For 14 crystals of space group Pm, the table gives the net spin moment per atom and degree of spin polarisation near the Fermi level as calculated with r2SCAN. The calculations were run in VASP. Before these calculations, the structures had been relaxed with a different method, PBEsol. The mean atomic mass follows from the formula of each crystal, so it is known before any calculation is run.

```
crystal     net moment per atom (μB)  degree of spin polarisation (%)  mean atomic mass (u)
MnCrB7C                          0.1                             3.04                    19
Mn3CoB4                          0.8                            43.98                    33
VMnS2O2                          0.7                            70.77                    34
Fe3CoB4                          0.5                            38.50                    34
HfTiCr2N2                        0.3                            28.58                    60
Co3IrSi4                         0.2                            19.00                    60
Fe4CoPd                          2.2                            60.44                    65
CoRu3Si3Ge                       0.1                            23.09                    65
Co3IrSi3Ge                       0.2                            19.52                    66
ZrIrMo2Si4                       0.1                            12.15                    73
MnCo2Pd5                         1.2                            59.58                    88
FeCo2Pd5                         1.1                            65.05                    88
Co2Pd5Pt                         0.8                            60.93                   106
CoIr5Si2Ge                       0.2                             8.11                   128
```

The crystals Fe4CoPd and Co2Pd5Pt have nearly the same degree of spin polarisation near the Fermi level, 60.44 % and 60.93 %, but clearly different values of the net spin moment per atom, 2.2 μB and 0.8 μB. Across most of the table, the crystals with a higher degree of spin polarisation near the Fermi level are also the ones with a larger net spin moment per atom. MnCo2Pd5 and VMnS2O2 are one counterexample. The degree of spin polarisation near the Fermi level of VMnS2O2 (70.77 %) is higher than that of MnCo2Pd5 (59.58 %), but the net spin moment per atom of VMnS2O2 (0.7 μB) is smaller than that of MnCo2Pd5 (1.2 μB). The 4 crystals that contain palladium have a mean net spin moment per atom of 1.3 μB, against 0.3 μB for the rest.